The mean nearest-neighbour distance and density shown below were not measured but calculated, with revTPSS in VASP, for 12 crystals of four elements. One column needs no calculation at all: the mean atomic mass comes straight from the formula of each crystal.

| crystal | structure | mean nearest-neighbour distance (Å) | mean atomic mass (u) | density (g/cm³) |
|---|---|---|---|---|
| W2SiGeO8 | Imm2 | 1.853 | 50 | 8.21 |
| BaTi2PbO6 | Amm2 | 2.076 | 54 | 7.00 |
| TiNbCrN3 | P3m1 | 2.102 | 39 | 6.71 |
| Cs2AlInH6 | Fm-3m | 2.124 | 41 | 4.15 |
| KLaSn2O6 | P4/mmm | 2.203 | 51 | 6.19 |
| Ga3InAsP3 | Cm | 2.391 | 61 | 4.59 |
| In4SbAsP2 | Pmm2 | 2.624 | 90 | 5.18 |
| In4SbAs2P | Pmm2 | 2.633 | 95 | 5.37 |
| CaCdAsBr | Pmm2 | 2.705 | 77 | 3.60 |
| Cs2Rb2Br2O | I4/mmm | 2.985 | 88 | 3.46 |
| CsCdI2Cl | Pmmm | 3.058 | 107 | 4.67 |
| Cs2AgBiBr6 | Fm-3m | 3.058 | 106 | 4.81 |

The mean nearest-neighbour distance and the mean atomic mass generally go up together here: where the mean nearest-neighbour distance is larger, the mean atomic mass is usually higher too. Not every pair follows the trend, however. TiNbCrN3 has a larger mean nearest-neighbour distance than W2SiGeO8, with 2.102 Å compared with 1.853 Å, but its mean atomic mass of 39 u is lower than the 50 u of W2SiGeO8. Another case worth looking at is Cs2AlInH6, whose mean nearest-neighbour distance of 2.124 Å is larger than the 2.076 Å of BaTi2PbO6, while its mean atomic mass of 41 u is nevertheless lower than the 54 u we find for BaTi2PbO6.